What follows is a table of minimum direct gaps for 11 crystals that contain magnesium, computed with FLEUR at the PBE level. Structural relaxation was done in a separate, earlier step with r2SCAN, and the values here were computed on the resulting structures. The column with the mean atomic mass is taken from the formula of each crystal rather than from the calculations.

```
crystal             mean atomic mass (u)  minimum direct gap (eV)
MgCdHgSe3 (P3m1)                    95.7                     0.28
MgZn3Te4 (Amm2)                     91.4                     1.26
MgPbS2 (Pmmn)                       73.9                     1.54
MgHgS2 (R3m)                        72.3                     0.78
Lu2MgO4 (I4/mmm)                    62.6                     3.41
MgCd2S3 (P6_3mc)                    57.6                     1.65
MgSe (zinc blende)                  51.6                     2.66
MgCdS2 (R-3m)                       50.2                     1.59
MgZnO2 (R3m)                        30.4                     1.73
Mg6TeSeO12 (R-3)                    27.2                     3.11
MgO (rock salt)                     20.2                     4.85
```

Of all entries, MgO has the largest minimum direct gap, at 4.85 eV, while MgCdHgSe3 has the smallest minimum direct gap, at 0.28 eV. A higher mean atomic mass mostly goes together with a smaller minimum direct gap in this set, with some exceptions. Set against MgCdS2, Lu2MgO4 breaks the pattern: with 62.6 u its mean atomic mass is higher than the 50.2 u of MgCdS2, but with 3.41 eV its minimum direct gap is larger than the 1.59 eV of MgCdS2.